Density and volume per atom for a set of crystals that contain indium

We consider here 13 crystals that contain indium, whose density and volume per atom were computed with PBE in VASP 6.6.1 and are listed in the table that follows. The mean atomic mass requires no calculation, being determined by the composition.

| crystal | structure | density (g/cm³) | mean atomic mass (u) | volume per atom (Å³) |
|---|---|---|---|---|
| InH3 | P6/mmm | 5.1 | 29.46 | 9.6 |
| InB3 | P6_3/mmc | 5.0 | 36.81 | 12.2 |
| In2Ge2O3 | Immm | 5.0 | 60.41 | 20.1 |
| In3PN2 | Imm2 | 5.9 | 67.24 | 19.0 |
| InCdS2 | P-3m1 | 5.5 | 72.84 | 22.1 |
| AlIn2As3 | Imm2 | 4.9 | 80.23 | 27.4 |
| In2S | P-1 | 5.5 | 87.23 | 26.6 |
| InSe | P6/mmm | 5.7 | 96.90 | 28.2 |
| In6O | P-31m | 6.7 | 100.70 | 25.1 |
| AlIn7 | Fm-3m | 3.9 | 103.84 | 44.3 |
| InSb | P1 | 6.8 | 118.29 | 28.7 |
| InSb | P4/nmm | 7.1 | 118.29 | 27.6 |
| In3BiSb2 | P3m1 | 5.8 | 132.83 | 37.7 |

The volume per atom ranges from 9.6 Å³ for InH3 to 44.3 Å³ for AlIn7. In most cases, the crystal with the larger volume per atom of a given pair is also the one with the higher mean atomic mass. The tendency does not hold for AlIn2As3 and In6O. Although the volume per atom of AlIn2As3 is larger (27.4 Å³ as against 25.1 Å³), its mean atomic mass of 80.23 u is lower than the 100.70 u of In6O.